# Crystals that contain nitrogen and their minimum direct gaps

The table holds 10 crystals that contain nitrogen. It lists their minimum direct gaps. The unnamed code was used to compute these with HSE06. A separate relaxation with PBEsol gave the crystal structures. The mean atomic mass is not a calculated result. It follows from the formula.

```
crystal            mean atomic mass (u)  minimum direct gap (eV)
Si3N4 (P6_3/m)                     20.0                    5.987
SiGe5N8 (Pm)                       35.9                    4.044
TiSiN2O (Cc)                       24.0                    3.812
Ga3AlN4 (P3m1)                     36.5                    3.630
HfTiSi4N8 (Pm)                     32.2                    3.493
Y2AlGa2N5 (I-4m2)                  41.4                    2.440
YAl3Ga2N6 (P3m1)                   32.8                    2.219
Ga3InN4 (P3m1)                     47.5                    1.863
Y2Sc3N5 (Immm)                     38.3                    1.492
Sn2CN4 (Pm)                        43.6                    1.007
```

The minimum direct gap mostly falls as the mean atomic mass grows. A few crystals may break this pattern. Compare SiGe5N8 with HfTiSi4N8. The mean atomic mass is higher for SiGe5N8, at 35.9 u against 32.2 u. The minimum direct gap of SiGe5N8, 4.044 eV, is nevertheless larger than that of HfTiSi4N8, 3.493 eV. The mean minimum direct gap is 4.334 eV for the 4 crystals that contain silicon. It is 2.108 eV for the others.